Calculated density of states near the Fermi level and Fermi velocity for crystals that contain silver

This entry covers 9 crystals that contain silver. Their density of states near the Fermi level and Fermi velocity come from LDA calculations run in Quantum ESPRESSO 7.5. All calculations start from structures that had already been relaxed with PBEsol.

| crystal | DOS within 0.2 eV of the Fermi level (states/eV per atom) | mean Fermi velocity (×10⁵ m/s) |
|---|---|---|
| AgAu (R-3m) | 0.27 | 13.4 |
| CuAgPdSn (F-43m) | 0.33 | 10.2 |
| InCuAgPd (F-43m) | 0.33 | 11.1 |
| InAg (P4/mmm) | 0.33 | 11.9 |
| TaAgP2 (R-3m) | 0.35 | 3.9 |
| NbAgP2 (R-3m) | 0.38 | 3.5 |
| AgMo (Cmmm) | 0.69 | 5.6 |
| CoCuAgSn (F-43m) | 0.71 | 4.6 |
| AgMo (R-3m) | 0.75 | 5.9 |

The density of states near the Fermi level mostly falls as the Fermi velocity rises. AgMo (R-3m) does not fit this tendency. Its Fermi velocity is higher than that of TaAgP2 (5.9 ×10⁵ m/s against 3.9 ×10⁵ m/s), yet its density of states near the Fermi level is higher (0.75 states/eV per atom against 0.35 states/eV per atom). Looking at the density of states near the Fermi level, AgAu is at the low end of the table with 0.27 states/eV per atom and AgMo (R-3m) at the high end with 0.75 states/eV per atom. Calculations of this kind do not show whether all of these crystals can actually be made, and some of them exist only on paper.